**Computed effective hole mass, effective electron mass and band gap of crystals of four elements**

I calculated the effective hole mass, effective electron mass and band gap of 6 crystals of four elements with LDA (VWN) in FLEUR. The results are in the table. Before these calculations, the structures were relaxed with rVV10, a different method. For completeness: the mean atomic mass is derived from the formula alone.

```
crystal      structure  hole mass (mₑ)  electron mass (mₑ)  band gap (eV)  mean atomic mass (u)
InGeSb3S7         P3m1            0.85               0.225            0.5                  64.8
GeBiSb3S7         P3m1            0.39               0.200            0.4                  72.6
Sc2Ge2Se3S2      P-3m1            0.71               0.279            0.8                  59.6
Sc2Ge2SeS4        P3m1            0.73               0.320            0.9                  49.2
Sc2Ge2Se2S3       P3m1            0.77               0.283            0.9                  54.4
PbAs2Te2S2        R-3m            0.21               0.094            0.3                  96.6
```

Ranking the crystals by effective electron mass gives the ranking by mean atomic mass turned upside down, with no exceptions.

Whether each of these crystals can actually be made is not something these calculations show. Some are known only on paper.